Calculations with PBE+D4, carried out in CP2K 2026.2, provide the minimum direct gap, ionisation energy and electron affinity of the 8 films that contain oxygen listed in the table below. Prior to these calculations, the crystal structures were relaxed with PBE.

```
crystal,crystal structure,film,minimum direct gap (eV),ionisation energy (eV),electron affinity (eV)
Ga2O3(100),C2/m,6.1 Å,2.04,7.1,5.1
BaO(110),rock salt,9.9 Å,1.42,2.6,1.3
LuInO3(100),C2/m,11.7 Å,2.03,6.2,4.2
MgO(001),rock salt,4.3 Å,3.40,5.2,1.8
AlGaO3(001),C2/m,16.8 Å,1.57,7.1,5.8
Al2O3(10-11),R-3c,7.9 Å,3.67,7.3,3.7
LuAlO3(11-20),R3c,7.9 Å,3.58,6.1,2.5
ZnO(10-10),wurtzite,5.7 Å,1.36,5.9,4.6
```

On the whole, the ionisation energy is higher where the electron affinity is larger. Compared with Al2O3(10-11), ZnO(10-10) has the larger electron affinity (4.6 eV against 3.7 eV) and nevertheless the lower ionisation energy (5.9 eV against 7.3 eV), contrary to the tendency. Of the crystals in the table, AlGaO3(001) has the largest electron affinity (5.8 eV) and BaO(110) the smallest (1.3 eV).